### Crystals of space group Pm that contain sulfur compared by volume per atom and lattice parameter b

Here we collect the volume per atom and lattice parameter b of 13 crystals of space group Pm that contain sulfur. Every value was calculated with rev-vdW-DF2, using CP2K 2026.2.

\begin{tabular}{lrr}
\hline
crystal & volume per atom (Å³) & b (Å) \\
\hline
ReMoS4 & 17.79 & 3.15 \\
TiWMo2S8 & 18.34 & 3.24 \\
W2Mo2SeS7 & 18.48 & 3.20 \\
W3MoSe4S4 & 19.43 & 3.24 \\
Nb2WMoSe4S4 & 20.12 & 3.33 \\
Re4TeSe4S3 & 20.53 & 3.13 \\
Mo4TeSe4S3 & 20.56 & 3.31 \\
HfTiSn2Se3S5 & 23.37 & 3.66 \\
TiSnSe2S2 & 23.50 & 3.59 \\
Sn2SeS3 & 24.19 & 3.78 \\
HfSnSe2S2 & 24.80 & 3.73 \\
ZrSnSe2S2 & 25.25 & 3.74 \\
Nb3WTe7S & 26.37 & 3.54 \\
\hline
\end{tabular}

The volume per atom ranges from 17.79 Å³ for ReMoS4 up to 26.37 Å³ for Nb3WTe7S. If you sort the crystals by lattice parameter b, the volume per atom generally climbs along with it, if not at every single step.

TiWMo2S8 goes against this: its lattice parameter b is larger than that of Re4TeSe4S3 (3.24 Å against 3.13 Å), yet its volume per atom is smaller (18.34 Å³ against 20.53 Å³). On average, the volume per atom is 19.12 Å³ for the 6 crystals that contain molybdenum and 24.00 Å³ for the rest. TiSnSe2S2 23.50 Å³, ZrSnSe2S2 25.25 Å³, HfSnSe2S2 24.80 Å³: along this series, where one element moves down its group, the volume per atom neither rises nor falls all the way.